VASP 6.6.1 was used with PBE to calculate the volume per atom and formation energy of the 14 crystals that contain scandium tabulated below.

| crystal | volume per atom (Å³) | formation energy (eV/atom) |
|---|---|---|
| ScAl3O6 (Cm) | 9.93 | -3.039 |
| ScBO3 (Pmmn) | 10.75 | -2.948 |
| La2ScInO6 (P4/mmm) | 14.04 | -2.773 |
| Sc2GaInO6 (R3) | 11.84 | -2.569 |
| ScVPb2O6 (P4/mmm) | 12.95 | -2.056 |
| Sc3S2N (Immm) | 15.70 | -1.809 |
| Sc4Al3N7 (C2/m) | 10.27 | -1.525 |
| ScTaS2 (P-3m1) | 16.34 | -1.238 |
| Sc2AlP3 (Immm) | 18.09 | -1.036 |
| ScAgTeS (P1) | 28.90 | -0.876 |
| ScMnPt (Amm2) | 17.76 | -0.645 |
| Sc2Ni2Sn (P4/mbm) | 17.09 | -0.610 |
| Sc2Mn3Si (P6_3/mmc) | 14.13 | -0.374 |
| ScNb3Al12 (P4mm) | 16.33 | -0.369 |

In most cases, the entries with a higher formation energy are also those with a larger volume per atom. The trend does not hold for Sc4Al3N7 and La2ScInO6. Although Sc4Al3N7 has the higher formation energy of the two (-1.525 eV/atom versus -2.773 eV/atom), its volume per atom of 10.27 Å³ is smaller than that of La2ScInO6 (14.04 Å³). Averaged over the 5 entries that contain oxygen, the formation energy is -2.677 eV/atom, compared with -0.942 eV/atom for the rest.

With PBE, volumes generally come out slightly above measured values, and densities slightly below. Not every crystal in this data set has necessarily been made. The calculations do not settle that question, and some entries are purely theoretical.